A look at mean nearest-neighbour distance and formation energy in crystals of space group Imm2 that contain sulfur

What follows are the calculated mean nearest-neighbour distance and formation energy of 11 crystals of space group Imm2 that contain sulfur. The method was MACE-MPA-0, and the program was MACE. The mean atomic mass comes from the formula alone, not from the calculations.

| crystal | mean nearest-neighbour distance (Å) | mean atomic mass (u) | formation energy (eV/atom) |
|---|---|---|---|
| PtWSe2S2 | 2.43 | 100.16 | -0.375 |
| Na2Bi2SeS3 | 2.84 | 79.89 | -0.727 |
| ZnCd2SeS2 | 2.45 | 72.22 | -0.683 |
| Na2Bi2S3O | 2.61 | 72.01 | -0.840 |
| MgZn2Hg2S5 | 2.42 | 71.65 | -0.648 |
| Mn2CdSe2S | 2.51 | 68.71 | -0.517 |
| Mg5ZnHg2Se4S4 | 2.50 | 64.51 | -0.949 |
| Zn5Se2S3 | 2.39 | 58.10 | -0.535 |
| Zn7SeS6 | 2.37 | 52.07 | -0.799 |
| NaInCuS3 | 2.42 | 49.59 | -0.398 |
| Cu2GeS3 | 2.26 | 49.32 | -0.330 |

Of all the crystals here, Na2Bi2SeS3 has the largest mean nearest-neighbour distance, at 2.84 Å. Cu2GeS3 has the smallest, at 2.26 Å. Look down the table, and a pattern appears. A larger mean nearest-neighbour distance generally goes with a higher mean atomic mass.

Na2Bi2S3O and PtWSe2S2 break the pattern. The mean nearest-neighbour distance of Na2Bi2S3O, 2.61 Å, is larger than the 2.43 Å of PtWSe2S2. Even so, its mean atomic mass is lower: 72.01 u against 100.16 u. PtWSe2S2 and NaInCuS3 have nearly the same mean nearest-neighbour distance, 2.43 Å and 2.42 Å. Their mean atomic mass differs clearly, 100.16 u against 49.59 u.